# Young's modulus, density and longitudinal speed of sound of crystals of space group R3m

The table below lists Young's modulus, density and longitudinal speed of sound for 7 crystals of space group R3m, all calculated with PBEsol in VASP.

```
crystal,Young's modulus (GPa),density (g/cm³),longitudinal speed of sound (km/s)
ZnAlPS,104,3.253,6.448
In4As3P,72,5.392,4.196
Al3InSb3As,72,4.577,4.474
CdHgS2,45,6.222,3.649
Zn3HgSeS3,70,5.536,4.353
GaTlAsP,82,6.351,4.045
BaTiS3,90,4.278,5.236
```

Of the crystals listed, GaTlAsP has the highest density, 6.351 g/cm³, and ZnAlPS the lowest, 3.253 g/cm³. Crystals with a higher longitudinal speed of sound tend to have a lower density. Against the trend, Zn3HgSeS3 combines a higher longitudinal speed of sound than In4As3P (4.353 km/s versus 4.196 km/s) with a higher density (5.536 g/cm³ versus 5.392 g/cm³).